The table below lists the band gap, density and volume per atom of 15 crystals of three elements, as calculated with PBE+D4 in CP2K 2026.2. The mean atomic mass given in the table is derived from the composition rather than from the calculations.

| crystal | structure | mean atomic mass (u) | band gap (eV) | density (g/cm³) | volume per atom (Å³) |
|---|---|---|---|---|---|
| AlGaCl6 | C2 | 38.68 | 3.576 | 2.830 | 22.7 |
| Al3AsN2 | Imm2 | 30.65 | 0.000 | 3.834 | 13.3 |
| LiBiCl4 | C2/m | 59.62 | 2.836 | 3.850 | 25.7 |
| Sr2NCl | R-3m | 56.17 | 1.923 | 4.048 | 23.0 |
| Al2InAs3 | P3m1 | 65.59 | 0.820 | 4.414 | 24.7 |
| CdZnS2 | P-4m2 | 60.48 | 1.399 | 4.490 | 22.4 |
| MgZn2Se3 | I-4m2 | 65.33 | 1.590 | 4.499 | 24.1 |
| LiAgF3 | R3c | 34.36 | 0.000 | 4.511 | 12.6 |
| Al3GaSb4 | P-43m | 79.71 | 0.488 | 4.543 | 29.1 |
| In5AsP4 | Imm2 | 77.29 | 0.310 | 4.867 | 26.4 |
| GaIn2As3 | P3m1 | 87.35 | 0.000 | 5.416 | 26.8 |
| In2PN | P3m1 | 68.66 | 0.000 | 5.544 | 20.6 |
| In2PN | P-4m2 | 68.66 | 0.000 | 5.573 | 20.5 |
| InCuSe2 | I-42d | 84.08 | 0.000 | 5.686 | 24.6 |
| BiSbTe3 | P2/m | 142.71 | 0.000 | 7.176 | 33.0 |

MgZn2Se3 and LiAgF3 have nearly the same density, 4.499 g/cm³ and 4.511 g/cm³, yet their band gaps differ clearly, at 1.590 eV and 0.000 eV. A higher density is usually accompanied by a smaller band gap in this table. Not every crystal fits. MgZn2Se3 has a higher density than Al3AsN2 (4.499 g/cm³ against 3.834 g/cm³), but a larger band gap (1.590 eV against 0.000 eV). Those 3 crystals in the table that contain chlorine average 2.778 eV in band gap, while the others average 0.384 eV. Measured band gaps are usually larger than those obtained with PBE+D4.